Calculations with PET-OMat-S in UPET gave the maximum zone-centre phonon frequency without LO shift, formation energy and Debye temperature of the 15 crystals of space group Amm2 listed here.

```
crystal       max. phonon at Γ, no LO shift (cm⁻¹)  formation energy (eV/atom)  elastic Debye temperature (K)
Nb2VCN2                                      631.2                     -0.8370                            794
Ti3Ta2VN6                                    693.7                     -1.4000                            615
TiNbAl3RhRu4                                 331.1                     -0.6855                            474
Co5IrWMo                                     277.2                     -0.1262                            460
Ni3Pd2RuSi3                                  392.2                     -0.5694                            417
Fe2CoNi2Pd3                                  244.0                     -0.0423                            398
Ti2TaNi3Ge3                                  298.7                     -0.5401                            385
Fe2CoPd3                                     237.4                      0.0347                            302
Pd5IrSi2Ge                                   390.1                     -0.5730                            288
PdPtSi                                       373.6                     -0.6696                            271
CoPd3Ge2                                     222.9                     -0.1275                            265
Ni2Pt4SiGe2                                  378.2                     -0.4485                            254
Mg5Ag3                                       257.2                     -0.1367                            253
Ni2CuAu3Sn2                                  250.4                     -0.0090                            189
Na6SbPTe8                                    323.7                     -0.5188                            119
```

The calculated maximum zone-centre phonon frequency without LO shift was highest for Ti3Ta2VN6 (693.7 cm⁻¹) and lowest for CoPd3Ge2 (222.9 cm⁻¹). As a tendency, the maximum zone-centre phonon frequency without LO shift was lower for crystals with a higher formation energy. Ni3Pd2RuSi3 and TiNbAl3RhRu4 did not follow this tendency. Ni3Pd2RuSi3 had the higher formation energy of the two (-0.5694 eV/atom against -0.6855 eV/atom), but its maximum zone-centre phonon frequency without LO shift of 392.2 cm⁻¹ was higher than the 331.1 cm⁻¹ of TiNbAl3RhRu4.